We calculated the elastic constant C12 and longitudinal speed of sound of 11 crystals that contain indium with PET-MAD-S 1.6, using UPET 0.3.1, and list them in the following table.

| crystal | structure | C12 (GPa) | longitudinal speed of sound (km/s) |
|---|---|---|---|
| In3AgSb2Te2 | P-4m2 | 22.43 | 3.29 |
| In2CuAsS2 | I-4m2 | 31.94 | 4.41 |
| In5As3P2 | R3m | 41.74 | 4.24 |
| GaInAsP | P3m1 | 44.29 | 4.70 |
| InBP2 | R3m | 44.55 | 6.00 |
| In2AuSb3 | P-3m1 | 46.44 | 2.68 |
| AlGaIn4P6 | P3m1 | 50.86 | 5.20 |
| In2Pt | antifluorite | 72.97 | 3.31 |
| InCu2Au2Sn | I4mm | 77.73 | 3.30 |
| InAuPtSn | P3m1 | 81.91 | 3.22 |
| Sc3AlInN5 | R3m | 124.53 | 8.63 |

The highest elastic constant C12 in the table belongs to Sc3AlInN5 (124.53 GPa), the lowest elastic constant C12 to In3AgSb2Te2 (22.43 GPa). The values of elastic constant C12 scatter without a clear dependence on longitudinal speed of sound. The mean elastic constant C12 is 39.32 GPa among the 3 crystals that contain arsenic and 65.18 GPa among the rest. The longitudinal speed of sound of In3AgSb2Te2 (3.29 km/s) is close to that of In2Pt (3.31 km/s), yet their elastic constant C12 values differ clearly (22.43 GPa and 72.97 GPa).

Whether each of these crystals can actually be made is not settled by such calculations, and some are known only in theory.